## Crystals of three elements: density, longitudinal speed of sound, transverse speed of sound and Poisson's ratio

All values below are calculated results, not measurements: density, longitudinal speed of sound, transverse speed of sound and Poisson's ratio of 15 crystals of three elements, obtained with MACE-MPA-0 using MACE.

```json
[
  {"crystal": "TiWSi4 (F222)", "density (g/cm³)": 6.96, "longitudinal speed of sound (km/s)": 7.6, "transverse speed of sound (km/s)": 4.546, "Poisson's ratio": 0.23},
  {"crystal": "CrBe2Co (Heusler)", "density (g/cm³)": 5.66, "longitudinal speed of sound (km/s)": 7.2, "transverse speed of sound (km/s)": 4.085, "Poisson's ratio": 0.27},
  {"crystal": "HfTaSi2 (P4/mmm)", "density (g/cm³)": 9.73, "longitudinal speed of sound (km/s)": 4.8, "transverse speed of sound (km/s)": 2.723, "Poisson's ratio": 0.27},
  {"crystal": "Ga3AsP2 (P3m1)", "density (g/cm³)": 4.40, "longitudinal speed of sound (km/s)": 5.5, "transverse speed of sound (km/s)": 3.062, "Poisson's ratio": 0.27},
  {"crystal": "Ta6WC7 (C2/m)", "density (g/cm³)": 14.49, "longitudinal speed of sound (km/s)": 6.7, "transverse speed of sound (km/s)": 3.712, "Poisson's ratio": 0.28},
  {"crystal": "Zr2GeO6 (C2)", "density (g/cm³)": 3.02, "longitudinal speed of sound (km/s)": 3.1, "transverse speed of sound (km/s)": 1.689, "Poisson's ratio": 0.29},
  {"crystal": "ZrNiO3 (R-3)", "density (g/cm³)": 5.56, "longitudinal speed of sound (km/s)": 6.6, "transverse speed of sound (km/s)": 3.520, "Poisson's ratio": 0.30},
  {"crystal": "ScInO3 (Pna2_1)", "density (g/cm³)": 5.66, "longitudinal speed of sound (km/s)": 6.8, "transverse speed of sound (km/s)": 3.614, "Poisson's ratio": 0.30},
  {"crystal": "MnFe4Co3 (Cmm2)", "density (g/cm³)": 8.17, "longitudinal speed of sound (km/s)": 5.8, "transverse speed of sound (km/s)": 3.079, "Poisson's ratio": 0.30},
  {"crystal": "ZnCo2Se4 (spinel)", "density (g/cm³)": 6.20, "longitudinal speed of sound (km/s)": 4.7, "transverse speed of sound (km/s)": 2.483, "Poisson's ratio": 0.31},
  {"crystal": "YCo3Ni2 (Cmmm)", "density (g/cm³)": 7.67, "longitudinal speed of sound (km/s)": 5.4, "transverse speed of sound (km/s)": 2.804, "Poisson's ratio": 0.31},
  {"crystal": "LiFePt2 (P4/mmm)", "density (g/cm³)": 13.64, "longitudinal speed of sound (km/s)": 4.2, "transverse speed of sound (km/s)": 2.140, "Poisson's ratio": 0.33},
  {"crystal": "Al2CuRu (Cmme)", "density (g/cm³)": 6.70, "longitudinal speed of sound (km/s)": 6.0, "transverse speed of sound (km/s)": 2.993, "Poisson's ratio": 0.33},
  {"crystal": "LuYO3 (C2/m)", "density (g/cm³)": 7.79, "longitudinal speed of sound (km/s)": 5.3, "transverse speed of sound (km/s)": 2.550, "Poisson's ratio": 0.35},
  {"crystal": "Cr3PO7 (R3m)", "density (g/cm³)": 3.78, "longitudinal speed of sound (km/s)": 6.9, "transverse speed of sound (km/s)": 2.865, "Poisson's ratio": 0.40}
]
```

I see no consistent connection between density and longitudinal speed of sound in these data. The highest density in the table belongs to Ta6WC7 (14.49 g/cm³), the lowest to Zr2GeO6 (3.02 g/cm³).